For 15 crystals of space group R-3m, the Drude plasma energy and product of resistivity and mean free path given here come from PBE calculations run in VASP 6.6.1. The mean atomic mass is not a calculated result but follows from the formula.

| crystal | Drude plasma energy (eV) | mean atomic mass (u) | resistivity × mean free path (×10⁻¹⁶ Ω m²) |
|---|---|---|---|
| PdPt | 7.255 | 150.8 | 4.3 |
| Co2RhIr | 7.089 | 103.2 | 4.4 |
| RhRu3 | 8.816 | 101.5 | 4.2 |
| RuMo | 8.482 | 98.5 | 4.8 |
| HfTaC2 | 6.231 | 95.9 | 10.1 |
| TaNbC2 | 7.112 | 74.5 | 7.9 |
| ZrTaC2 | 6.027 | 74.0 | 10.4 |
| ZrHfC2 | 3.304 | 73.4 | 29.7 |
| Cu3Rh | 6.521 | 73.4 | 8.0 |
| TiTaC2 | 6.087 | 63.2 | 9.5 |
| ZrMoSi2 | 3.708 | 60.8 | 15.4 |
| ZrNbC2 | 5.482 | 52.0 | 11.0 |
| TiNbC2 | 5.692 | 41.2 | 10.0 |
| Ti2CN | 6.132 | 30.4 | 8.6 |
| Li | 6.508 | 6.9 | 9.6 |

A higher Drude plasma energy generally goes with a smaller product of resistivity and mean free path across these crystals. HfTaC2 and TiTaC2 go against this tendency: HfTaC2 has the higher Drude plasma energy (6.231 eV against 6.087 eV), yet its product of resistivity and mean free path is larger (10.1 ×10⁻¹⁶ Ω m² against 9.5 ×10⁻¹⁶ Ω m²).